Films with (110) faces: calculated surface energy and mean nearest-neighbour distance

This table collects SevenNet-0 results for the surface energy and mean nearest-neighbour distance of 11 films with (110) faces. I performed the calculations with SevenNet.

```
crystal,crystal structure,film,surface energy (J/m²),mean nearest-neighbour distance (Å)
SrCd(110),CsCl type,16.9 Å,0.3,3.44
InAs(110),zinc blende,6.5 Å,0.4,2.66
AlAs(110),zinc blende,12.1 Å,0.6,2.45
Li2GaIr(110),F-43m,6.3 Å,0.8,2.47
ThS(110),rock salt,8.0 Å,0.8,2.81
MnPd(110),CsCl type,17.4 Å,1.1,2.68
HfO2(110),rutile,10.1 Å,1.1,2.03
FePt(110),P4/mmm,9.5 Å,1.5,2.60
CoNi(110),P4/mmm,6.9 Å,2.1,2.43
AlN(110),zinc blende,10.8 Å,2.2,1.87
Co(110),fcc,8.7 Å,2.2,2.45
```

Although the mean nearest-neighbour distance of Li2GaIr(110) (2.47 Å) is close to that of Co(110) (2.45 Å), their surface energies differ markedly, at 0.8 J/m² and 2.2 J/m². As a rule, though not without exceptions, the crystals with a larger mean nearest-neighbour distance are those whose surface energy is lower. Compare MnPd(110) and AlAs(110). The mean nearest-neighbour distance of MnPd(110) is larger (2.68 Å against 2.45 Å), but its surface energy is higher (1.1 J/m² against 0.6 J/m²), contrary to the tendency.